For 14 crystals of space group Imm2 that contain phosphorus, the band gaps below were calculated with LDA in GPAW. Structures: relaxed with r2SCAN before the calculations reported here. The mean atomic mass follows directly from the formula and is not a calculated value.

\begin{tabular}{lrr}
\hline
crystal & band gap (eV) & mean atomic mass (u) \\
\hline
P3N5 & 2.57 & 20.37 \\
Ga5As4P & 0.55 & 67.93 \\
Al2GaAsP2 & 1.36 & 43.43 \\
Al4B4SbAsP6 & 0.00 & 33.36 \\
TaNbAsP & 0.00 & 94.94 \\
AlGa2As2P & 1.17 & 57.87 \\
Ga2SbAs2P & 0.00 & 73.67 \\
Al2GaSbP2 & 0.67 & 51.23 \\
AlIn2SbP2 & 0.15 & 73.39 \\
In5As3P2 & 0.00 & 86.08 \\
Ga3Sb2P & 0.00 & 80.61 \\
Ga3AsP2 & 1.18 & 57.67 \\
B5As2P3 & 1.03 & 29.68 \\
AlGa2AsP2 & 1.40 & 50.55 \\
\hline
\end{tabular}

Where the mean atomic mass is higher, the band gap tends to be smaller. Compare AlGa2As2P and Al4B4SbAsP6: AlGa2As2P has the higher mean atomic mass (57.87 u, 33.36 u), but the larger band gap (1.17 eV, 0.00 eV).